Computed formation energy and density for crystals of space group P3m1

Using rev-vdW-DF2 in VASP, we calculated the formation energy and density of 16 crystals of space group P3m1, and the results are listed below. For mean atomic mass, the formula is all that is needed, so this column is not a calculated property.

```
crystal     formation energy (eV/atom)  mean atomic mass (u)  density (g/cm³)
PtSeO                            -0.38                 96.68            10.65
Pt4Se5S3                         -0.40                105.95             8.96
Hf2TeS3                          -1.30                 96.79             6.83
GeSn6C5                           0.76                 70.41             6.49
WSn2Se4S2                        -0.31                 89.03             6.37
InFeTeSe                         -0.11                 94.31             6.15
Ge2SbPTe5                        -0.02                104.00             6.14
ZnSnPbS3                         -0.57                 81.24             5.88
In2PN                             0.07                 68.66             5.52
Cu2SeS                           -0.21                 59.53             5.37
Ge4Se7S                          -0.15                 72.95             5.37
GeBiSb3S7                        -0.37                 72.61             5.04
NbSi5Ge3C3                        0.16                 40.60             4.56
Ti2Sn2SeS7                       -0.92                 53.05             4.11
Ga3InS4                          -0.68                 56.53             4.09
Si7GeC4                           0.16                 26.44             3.38
```

On the whole, mean atomic mass and density go together here: where the mean atomic mass is higher, the density is usually higher too. Exceptions exist. For Ge2SbPTe5, the mean atomic mass is 104.00 u and the density 6.14 g/cm³, for GeSn6C5 they are 70.41 u and 6.49 g/cm³, so the mean atomic mass of Ge2SbPTe5 is higher while its density is lower. Comparing Ge2SbPTe5 and GeSn6C5, Ge2SbPTe5 has heavier atoms but still ends up less dense. The roomier packing of Ge2SbPTe5 (28.10 Å³ per atom, versus 18.03 Å³) is what does it, since density is mean atomic mass divided by volume per atom. The same happens with GeBiSb3S7 and In2PN: GeBiSb3S7 has a higher mean atomic mass than In2PN (72.61 u vs. 68.66 u) but a lower density (5.04 g/cm³ vs. 5.52 g/cm³). GeBiSb3S7 has the heavier atoms, yet it is less dense than In2PN. Its atoms take up more room, 23.90 Å³ per atom compared with 20.64 Å³, and that fully accounts for the result, because density is mean atomic mass over volume per atom. For density, the extremes are PtSeO (10.65 g/cm³), with the highest value, and Si7GeC4 (3.38 g/cm³), with the lowest value.